Calculations with PET-OMAD-S, run in UPET, supplied the minimum optical phonon frequency, mean nearest-neighbour distance, elastic constant C12 and Debye temperature of the 9 crystals of three elements collected in the table below.

| crystal | structure | min. optical phonon at Γ (cm⁻¹) | mean nearest-neighbour distance (Å) | C12 (GPa) | elastic Debye temperature (K) |
|---|---|---|---|---|---|
| Ti2Nb4C3 | P-3m1 | 44.67 | 2.15 | 90.88 | 430.3 |
| MgHfAs2 | R-3m | 107.02 | 2.71 | 41.10 | 289.6 |
| Sr5Ge3H | I4/mcm | 29.10 | 2.68 | 17.81 | 237.6 |
| Ge5SnPb4 | I-4 | 31.20 | 2.70 | 32.98 | 153.6 |
| AlGa4P5 | I-4 | 105.55 | 2.36 | 49.25 | 416.1 |
| YAl2Si2 | P-3m1 | 148.98 | 2.58 | 58.10 | 411.3 |
| PdSbS | P2_13 | 67.19 | 2.51 | 68.06 | 278.6 |
| ZnAl2Se4 | spinel | 79.91 | 2.47 | 58.29 | 327.9 |
| ReW2O9 | P-3m1 | 153.46 | 1.88 | 120.15 | 581.1 |

The elastic constant C12 spans a range from 17.81 GPa for Sr5Ge3H up to 120.15 GPa for ReW2O9. There is a general trend linking the two properties. Crystals whose mean nearest-neighbour distance is larger mostly have an elastic constant C12 that is lower. Not every crystal follows suit. Although MgHfAs2 exceeds Sr5Ge3H in mean nearest-neighbour distance, with 2.71 Å against 2.68 Å, its elastic constant C12 of 41.10 GPa is higher than that of Sr5Ge3H, which is 17.81 GPa.